The elastic constant C13 and mean nearest-neighbour distance given here for 10 crystals that contain zinc were obtained by calculation, using PET-OMAD-S as implemented in UPET 0.3.1.

| crystal | structure | C13 (GPa) | mean nearest-neighbour distance (Å) |
|---|---|---|---|
| NaZnP | P4/nmm | 23 | 2.640 |
| NaZn2 | P6/mmm | 24 | 2.744 |
| CaZn2As2 | P-3m1 | 33 | 2.598 |
| ZnSnSe2 | P4/mmm | 33 | 2.802 |
| Zn4TeSe2S | P3m1 | 35 | 2.422 |
| MgZnSe2 | P3m1 | 36 | 2.474 |
| Zn3In2 | R-3m | 39 | 2.676 |
| ZnCd2HgSe2S2 | R3m | 41 | 2.479 |
| Zn6As3P | R-3m | 53 | 2.464 |
| ZnGeN2 | R3m | 82 | 1.873 |

ZnSnSe2 has the largest mean nearest-neighbour distance in this set, 2.802 Å, while ZnGeN2 has the smallest, 1.873 Å. There is a tendency, with some exceptions, for the elastic constant C13 to be lower in crystals where the mean nearest-neighbour distance is larger. Compare ZnCd2HgSe2S2 with Zn4TeSe2S. Although ZnCd2HgSe2S2 has the larger mean nearest-neighbour distance (2.479 Å, against 2.422 Å for Zn4TeSe2S), its elastic constant C13 of 41 GPa is higher than the 35 GPa of Zn4TeSe2S. ZnSnSe2 and NaZnP also go against the tendency. Of the two, ZnSnSe2 has the larger mean nearest-neighbour distance (2.802 Å versus 2.640 Å), and still its elastic constant C13 is higher, with 33 GPa for ZnSnSe2 against 23 GPa for NaZnP.